What follows is a table of 9 crystals of two elements together with their Debye temperature and elastic constant C33, each value calculated with HSE06 in the unnamed plane-wave code.

```
crystal	elastic Debye temperature (K)	C33 (GPa)
Al3Co (P6_3/mmc)	586.59	315
Lu2C (R-3m)	274.86	143
AuSi (NiAs type)	176.75	228
CrNi4 (I4/m)	483.53	312
Mn2Al (I4/mmm)	675.78	348
NbO2 (I4_1/a)	602.58	410
CoSn (P6/mmm)	405.16	312
TaN (WC type)	637.57	913
AuSn (NiAs type)	164.40	159
```

In general, a higher elastic constant C33 goes along with a higher Debye temperature in these crystals, with some exceptions. Not every pair fits the tendency. The elastic constant C33 of AuSi (228 GPa) is higher than that of Lu2C (143 GPa), but the Debye temperature of AuSi, 176.75 K, is lower than the 274.86 K found for Lu2C. Looking at the Debye temperature column, Mn2Al stands at the top with 675.78 K, whereas AuSn, at 164.40 K, has the lowest Debye temperature of the table.